# Calculated band gap and effective electron mass for crystals that contain cadmium

The band gap and effective electron mass of 9 crystals that contain cadmium follow. They were calculated with FLEUR, using PW91. The atomic positions and cells were relaxed with PBE before this step.

```
crystal     structure  band gap (eV)  electron mass (mₑ)
CdF2           rutile          2.915               0.435
CaCdSeS          Pmm2          1.678               0.231
BeCd2SeS2        P3m1          1.456               0.158
CdPbSeS          P3m1          0.924               0.231
Cs2CdHgCl6      Fm-3m          0.449               0.181
Cd3HgSeS3          Pm          0.420               0.060
Cd2TeS          P-4m2          0.415               0.060
Cd4TeS3          Pmm2          0.350               0.079
Cd4TeSeS2          Pm          0.314               0.065
```

CdF2 has the largest band gap in the table, 2.915 eV. Cd4TeSeS2 has the smallest band gap, 0.314 eV. The band gap and the effective electron mass tend to rise together. A larger band gap usually comes with a larger effective electron mass. Not every pair fits. For Cd3HgSeS3 the band gap is 0.420 eV and the effective electron mass is 0.060 mₑ. For Cd4TeS3 they are 0.350 eV and 0.079 mₑ. The effective electron mass of Cd3HgSeS3 is smaller, although its band gap is larger. Of the crystals listed, 3 contain tellurium. Mean band gap: 0.360 eV. Mean for the remainder: 1.307 eV.